**Formation energy, density, band gap and effective electron mass of crystals that contain zinc: calculated values**

The table lists the formation energy, density, band gap and effective electron mass of 13 crystals that contain zinc, calculated with LDA in SIESTA.

| crystal | structure | formation energy (eV/atom) | density (g/cm³) | band gap (eV) | electron mass (mₑ) |
|---|---|---|---|---|---|
| ZnSiSbAs | I2_12_12_1 | 0.04 | 5.026 | 0.359 | 0.05 |
| ZnCdHgTe3 | P3m1 | -0.17 | 6.857 | 0.373 | 0.03 |
| ZnPbSeS | P3m1 | -0.44 | 5.816 | 0.619 | 0.35 |
| Zn2Cd2TeSe3 | R3m | -0.45 | 5.662 | 0.486 | 0.06 |
| MgZn2C3N6 | C2/m | -0.47 | 3.704 | 2.231 | 0.79 |
| ZnCdSe2 | P-4m2 | -0.53 | 5.634 | 0.831 | 0.07 |
| MnZnCdS3 | Imm2 | -0.59 | 4.315 | 0.341 | 3.37 |
| MgZnS2 | P3m1 | -1.19 | 3.091 | 2.573 | 0.19 |
| ZnGeSn2O6 | R3 | -1.67 | 6.580 | 0.825 | 1.46 |
| MgZn2CdSn2O8 | C2/m | -1.88 | 6.351 | 0.476 | 0.19 |
| MgZn2CdO4 | R3m | -1.90 | 5.541 | 0.436 | 0.15 |
| HfZnGeSnO6 | R3 | -2.28 | 7.442 | 1.853 | 0.64 |
| LiZnF3 | Pnma | -2.82 | 4.411 | 4.408 | 0.51 |

The calculations placed HfZnGeSnO6 at the top of the range in density, with 7.442 g/cm³, and MgZnS2 at the bottom, with 3.091 g/cm³. No clear relation between the band gap and the density was found in this table. Grouping the crystals showed a mean density of 6.791 g/cm³ for the 3 that contain tin, against 5.006 g/cm³ for all others.